Calculated mean nearest-neighbour distance and lattice parameter c: crystals of space group I-42m

Each row is one of 11 crystals of space group I-42m, with its mean nearest-neighbour distance and lattice parameter c as calculated with SOGGA in VASP.

| crystal | mean nearest-neighbour distance (Å) | c (Å) |
|---|---|---|
| CdCu2SnTe4 | 2.61 | 12.2177 |
| Li2HgPbTe4 | 2.71 | 12.4807 |
| Cu2HgSnSe4 | 2.44 | 11.3640 |
| CoCu2GeSe4 | 2.33 | 10.8733 |
| Cu2HgPbTe4 | 2.62 | 12.4217 |
| Mg2AlCuSe4 | 2.44 | 11.4961 |
| Mg2GaAgSe4 | 2.47 | 11.3334 |
| CaCu2GeSe4 | 2.44 | 9.8285 |
| ZnCu2GeSe4 | 2.38 | 11.0451 |
| CdCu2SnSe4 | 2.44 | 11.3455 |
| Cu2HgSnS4 | 2.32 | 10.8281 |

Of all the crystals here, Li2HgPbTe4 gives the largest lattice parameter c, 12.4807 Å, and CaCu2GeSe4 the smallest lattice parameter c, 9.8285 Å. On the whole, mean nearest-neighbour distance and lattice parameter c go up together, in the sense that crystals whose mean nearest-neighbour distance is larger mostly have a larger lattice parameter c. Not every pair fits. With 2.47 Å, Mg2GaAgSe4 has a larger mean nearest-neighbour distance than Mg2AlCuSe4 (2.44 Å), and still its lattice parameter c of 11.3334 Å is smaller than that of Mg2AlCuSe4, 11.4961 Å.